We calculated electron affinity and band gap for 10 films with (100) faces. The method was SCAN, and the program was VASP. These calculations start from structures already relaxed with PBEsol.

```
crystal,crystal structure,film,electron affinity (eV),band gap (eV)
Mg4ZnO5(100),C2/m,4.3 Å,3.76,0.8
HfO2(100),Pca2_1,10.4 Å,2.96,4.6
Al2O3(100),C2/m,11.5 Å,2.14,5.1
Zr3S2O4(100),–,"8 Å, S at the surface",5.19,1.7
TiO2(100),C2/m,11.7 Å,4.69,3.2
SiO2(100),P4_12_12,5.0 Å,2.64,6.4
ZrO2(100),–,"8 Å, O at the surface",3.65,4.0
RbGeCl3(100),P2_1/m,5.5 Å,2.33,4.3
Zr3Se2O4(100),–,"8 Å, Se at the surface",4.55,2.2
Bi2SO2(100),I4/mmm,3.8 Å,3.38,1.8
```

The electron affinity ranges from 2.14 eV for Al2O3(100) to 5.19 eV for Zr3S2O4(100). Where the electron affinity is larger, the band gap is usually smaller. The tendency does not hold for TiO2(100) and Mg4ZnO5(100). TiO2(100) has a larger electron affinity (4.69 eV vs. 3.76 eV). Its band gap is nonetheless larger (3.2 eV vs. 0.8 eV). The mean electron affinity is 4.46 eV among the 3 crystals that contain zirconium. It is 3.13 eV among the others.